# Basal-plane lattice thermal conductivity at 300 K and mean nearest-neighbour distance for a set of crystals that contain magnesium

The basal-plane lattice thermal conductivity at 300 K and mean nearest-neighbour distance of 17 crystals that contain magnesium were calculated with UPET at the PET-MAD-S 1.6+D3(BJ) level and are collected in the table. Note on the columns: the mean atomic mass is taken from the formula, not calculated.

| crystal | basal-plane lattice thermal conductivity at 300 K (W/(m K)) | mean atomic mass (u) | mean nearest-neighbour distance (Å) |
|---|---|---|---|
| MgCO3 (R-3c) | 17.8 | 16.86 | 1.44 |
| MgO (P4_2/mnm) | 68.9 | 20.15 | 1.95 |
| MgZnO2 (P4/mmm) | 21.1 | 30.42 | 2.11 |
| MgZnSeS (P3m1) | 14.0 | 50.18 | 2.42 |
| MgS (P4_2/mnm) | 15.6 | 28.18 | 2.42 |
| MgCdS2 (P3m1) | 14.5 | 50.21 | 2.46 |
| MgZnSe2 (P3m1) | 16.3 | 61.91 | 2.47 |
| MgSe (P4_2/mnm) | 7.7 | 51.64 | 2.54 |
| Mg3Te2Se (I-4m2) | 12.2 | 67.85 | 2.68 |
| BaMg2P2 (P-3m1) | 7.3 | 49.58 | 2.75 |
| MgTe (P4_2/mnm) | 4.6 | 75.95 | 2.76 |
| MgTe (R3m) | 10.8 | 75.95 | 2.78 |
| MgTe (R-3m) | 9.6 | 75.95 | 2.78 |
| MgCdTe2 (P3m1) | 5.1 | 97.98 | 2.79 |
| Mg2Cd3Te5 (R3m) | 4.4 | 102.38 | 2.79 |
| BaMg2As2 (P-3m1) | 6.8 | 67.16 | 2.82 |
| MgTe (NiAs type) | 3.6 | 75.95 | 2.95 |

The mean nearest-neighbour distance generally runs against the basal-plane lattice thermal conductivity at 300 K: where one is higher, the other is usually smaller. One exception is MgZnSe2, whose basal-plane lattice thermal conductivity at 300 K of 16.3 W/(m K) is higher than the 14.0 W/(m K) of MgZnSeS, whilst its mean nearest-neighbour distance, 2.47 Å, is larger than 2.42 Å. MgO has the highest basal-plane lattice thermal conductivity at 300 K in the table (68.9 W/(m K)), and MgTe (NiAs type) the lowest basal-plane lattice thermal conductivity at 300 K (3.6 W/(m K)).